# Calculated volumes per atom for crystals of space group P2_13

For 8 crystals of space group P2_13, the volumes per atom were calculated with MACE-MPA-0 in MACE. The results are given below. Unlike the other columns, the mean atomic mass follows from the formula alone.

```
crystal	volume per atom (Å³)	mean atomic mass (u)
AlPt	14.7	111.03
GaHO2	7.7	25.68
PdGe	16.0	89.53
AlNi	12.3	42.84
PdSi	14.2	67.25
RhSn	17.4	110.81
NbPdSe	18.8	92.77
AlPd	14.6	66.70
```

The volume per atom ranges from 7.7 Å³ for GaHO2 to 18.8 Å³ for NbPdSe. There is a positive tendency: where the mean atomic mass is higher, the volume per atom is usually larger. Compare AlPt and NbPdSe: the mean atomic mass is 111.03 u for AlPt and 92.77 u for NbPdSe, so AlPt has the higher mean atomic mass. Its volume per atom is nevertheless smaller, at 14.7 Å³ against 18.8 Å³.